Computed surface energy, mean nearest-neighbour distance and work function across films with (110) faces

Calculations with PBE in VASP gave the surface energy, mean nearest-neighbour distance and work function of 8 films with (110) faces, which are listed here.

```
crystal,crystal structure,film,surface energy (J/m²),mean nearest-neighbour distance (Å),work function (eV)
HfTi2CN2(110),I4/mmm,6.6 Å,1.21,2.1035,3.02
ZnRuB4(110),Pmm2,7.3 Å,0.85,1.8326,4.43
TiBeCo2(110),Heusler,7.9 Å,2.51,2.3472,4.45
W2Mo5(110),C2/m,4.3 Å,3.00,2.4855,4.32
Fe2CoNi(110),P4/mmm,7.2 Å,2.33,2.4572,4.60
Ni2AuIr(110),Pmmm,6.5 Å,1.54,2.5520,5.20
Al2CuRu(110),Cmme,8.7 Å,1.62,2.5252,4.64
ZrPtSi2(110),Pmn2_1,10.0 Å,1.09,2.5121,4.55
```

The work function ranges from 3.02 eV for HfTi2CN2(110) to 5.20 eV for Ni2AuIr(110). In most cases, a larger mean nearest-neighbour distance goes with a larger work function. The tendency does not hold for W2Mo5(110) and TiBeCo2(110). The mean nearest-neighbour distance of W2Mo5(110) is larger, 2.4855 Å against 2.3472 Å, but its work function, 4.32 eV, is smaller than that of TiBeCo2(110), 4.45 eV.